# Point defects in crystals that contain germanium: calculated outward shift of the neighbours and density of states near the Fermi level

In this example we consider 9 point defects in crystals that contain germanium. For each of them the outward shift of the neighbours and density of states near the Fermi level were calculated at the r2SCAN level using the unnamed code, and the results are collected in the following table.

```
crystal    crystal structure                                                             defect  mean outward shift of neighbours (Å)  DOS within 0.4 eV of the Fermi level (states/eV per atom)
SrNi2Ge             P6_3/mmc                                Ge-on-Ni antisite, cell of 32 atoms                                   0.0                                                        0.6
TiVGe4                  F222                                 Ti-on-V antisite, cell of 36 atoms                                   0.0                                                        0.4
SrAlGe                 P-6m2                                Al-on-Ge antisite, cell of 24 atoms                                   0.0                                                        0.4
LaCuAuGe2              I-4m2                                Au-on-La antisite, cell of 25 atoms                                   0.0                                                        0.3
Cu3Ge               P6_3/mmc                                Cu-on-Ge antisite, cell of 24 atoms                                   0.0                                                        0.3
Pt8Si5Ge3                 Cm  Ge-on-Si antisite (next to 1 Ge, 6 Pt and 1 Si), cell of 32 atoms                                   0.0                                                        0.2
Ge3Sn                   Fmm2                                       Sn vacancy, cell of 31 atoms                                  −0.3                                                        0.2
Si5Ge3C2                  Cm                         Ge vacancy (site 2 of 3), cell of 29 atoms                                  −0.3                                                        0.1
Si2GeSn                 P3m1                                Sn-on-Ge antisite, cell of 36 atoms                                   0.1                                                        0.0
```

Among these crystals, the density of states near the Fermi level is highest for the Ge-on-Ni antisite in SrNi2Ge and lowest for the Sn-on-Ge antisite in Si2GeSn, with values of 0.6 states/eV per atom and 0.0 states/eV per atom respectively. Knowing the outward shift of the neighbours of a crystal in this table does not allow a reliable guess at its density of states near the Fermi level.